**Crystals that contain tantalum: computed Poisson's ratio, mean nearest-neighbour distance, longitudinal speed of sound and bulk modulus**

Using MACE 0.3.16 at the MACE-MPA-0 level, we obtain the Poisson's ratio, mean nearest-neighbour distance, longitudinal speed of sound and bulk modulus of 15 crystals that contain tantalum, listed in the table.

```json
[
  {"crystal": "Ta2Nb3CN4", "structure": "P3m1", "Poisson's ratio": 0.326, "mean nearest-neighbour distance (Å)": 2.226, "longitudinal speed of sound (km/s)": 7.2, "bulk modulus (GPa)": 362.54},
  {"crystal": "ZrHfTa2Nb2N6", "structure": "Cm", "Poisson's ratio": 0.280, "mean nearest-neighbour distance (Å)": 2.204, "longitudinal speed of sound (km/s)": 6.9, "bulk modulus (GPa)": 316.58},
  {"crystal": "ZrTaCN", "structure": "P3m1", "Poisson's ratio": 0.271, "mean nearest-neighbour distance (Å)": 2.244, "longitudinal speed of sound (km/s)": 6.8, "bulk modulus (GPa)": 281.75},
  {"crystal": "Ta2NbC3", "structure": "Pmc2_1", "Poisson's ratio": 0.362, "mean nearest-neighbour distance (Å)": 2.176, "longitudinal speed of sound (km/s)": 5.9, "bulk modulus (GPa)": 274.63},
  {"crystal": "TaNbMo2", "structure": "Cmm2", "Poisson's ratio": 0.360, "mean nearest-neighbour distance (Å)": 2.724, "longitudinal speed of sound (km/s)": 5.7, "bulk modulus (GPa)": 260.19},
  {"crystal": "Ta5CoMo4", "structure": "P4/mmm", "Poisson's ratio": 0.358, "mean nearest-neighbour distance (Å)": 2.765, "longitudinal speed of sound (km/s)": 5.1, "bulk modulus (GPa)": 247.72},
  {"crystal": "Ta6SiGe", "structure": "Pm-3", "Poisson's ratio": 0.314, "mean nearest-neighbour distance (Å)": 2.602, "longitudinal speed of sound (km/s)": 5.0, "bulk modulus (GPa)": 241.17},
  {"crystal": "Ti3Ta2Ru5", "structure": "P2/m", "Poisson's ratio": 0.371, "mean nearest-neighbour distance (Å)": 2.674, "longitudinal speed of sound (km/s)": 5.3, "bulk modulus (GPa)": 225.92},
  {"crystal": "Ti3TaNbRu5", "structure": "Pm", "Poisson's ratio": 0.385, "mean nearest-neighbour distance (Å)": 2.670, "longitudinal speed of sound (km/s)": 5.3, "bulk modulus (GPa)": 217.12},
  {"crystal": "TaPt4Ge", "structure": "P-6m2", "Poisson's ratio": 0.455, "mean nearest-neighbour distance (Å)": 2.622, "longitudinal speed of sound (km/s)": 3.6, "bulk modulus (GPa)": 209.62},
  {"crystal": "TaGaO4", "structure": "P2/c", "Poisson's ratio": 0.309, "mean nearest-neighbour distance (Å)": 1.951, "longitudinal speed of sound (km/s)": 6.1, "bulk modulus (GPa)": 185.48},
  {"crystal": "Lu2TaAsO8", "structure": "Cm", "Poisson's ratio": 0.284, "mean nearest-neighbour distance (Å)": 1.942, "longitudinal speed of sound (km/s)": 5.6, "bulk modulus (GPa)": 155.60},
  {"crystal": "ZrTa2NbSi3Ge", "structure": "Pm", "Poisson's ratio": 0.304, "mean nearest-neighbour distance (Å)": 2.571, "longitudinal speed of sound (km/s)": 5.2, "bulk modulus (GPa)": 144.13},
  {"crystal": "TaPbAsO6", "structure": "P312", "Poisson's ratio": 0.301, "mean nearest-neighbour distance (Å)": 1.973, "longitudinal speed of sound (km/s)": 4.5, "bulk modulus (GPa)": 91.20},
  {"crystal": "Na3TaH6O7", "structure": "R3", "Poisson's ratio": 0.262, "mean nearest-neighbour distance (Å)": 1.478, "longitudinal speed of sound (km/s)": 4.2, "bulk modulus (GPa)": 35.45}
]
```

The largest value of the bulk modulus belongs to Ta2Nb3CN4 (362.54 GPa) and the smallest to Na3TaH6O7 (35.45 GPa). Sorting by bulk modulus, we find that the longitudinal speed of sound mostly rises along with it. Ta5CoMo4 departs from this tendency. Its bulk modulus is higher than that of TaGaO4 (247.72 GPa against 185.48 GPa), but its longitudinal speed of sound is lower (5.1 km/s against 6.1 km/s). For the 4 crystals that contain oxygen, the mean bulk modulus is 116.93 GPa, compared with 252.85 GPa for the rest.